### Calculated density of states at the Fermi level, Fermi velocity, formation energy and mean nearest-neighbour distance of crystals that contain selenium

Listed here are 8 crystals that contain selenium with their density of states at the Fermi level, Fermi velocity, formation energy and mean nearest-neighbour distance, all calculated with PBEsol using the unnamed code.

```
crystal             DOS at the Fermi level (states/eV per atom)  mean Fermi velocity (×10⁵ m/s)  formation energy (eV/atom)  mean nearest-neighbour distance (Å)
MoSe3 (ReO3 type)                                          0.81                            5.74                      0.1848                               2.4421
VAgSe2 (R-3m)                                              1.06                            1.54                     -0.3251                               2.6161
Nb2SeC (Imm2)                                              0.22                            3.70                     -0.4804                               2.3588
NaVSe2 (R-3m)                                              1.56                            1.01                     -0.8399                               2.6490
LuSe (wurtzite)                                            1.42                            2.54                     -1.1069                               2.6776
LuSe (zinc blende)                                         0.52                            5.99                     -1.1706                               2.6685
LuSe (NiAs type)                                           0.72                            4.32                     -1.5916                               2.8054
LuSe (rock salt)                                           0.48                            8.68                     -1.6219                               2.7752
```

At 8.68 ×10⁵ m/s, the Fermi velocity of LuSe (rock salt) is the highest in the table. The Fermi velocity of NaVSe2, at 1.01 ×10⁵ m/s, is the lowest. There is a general tendency for a higher density of states at the Fermi level to be accompanied by a lower Fermi velocity. The tendency does not hold for MoSe3 and Nb2SeC. Here the crystal with the higher density of states at the Fermi level, MoSe3 (0.81 states/eV per atom against 0.22 states/eV per atom), has the higher Fermi velocity (5.74 ×10⁵ m/s against 3.70 ×10⁵ m/s). Taking the 4 crystals that contain lutetium separately gives a mean Fermi velocity of 5.38 ×10⁵ m/s, while the remaining crystals average 3.00 ×10⁵ m/s.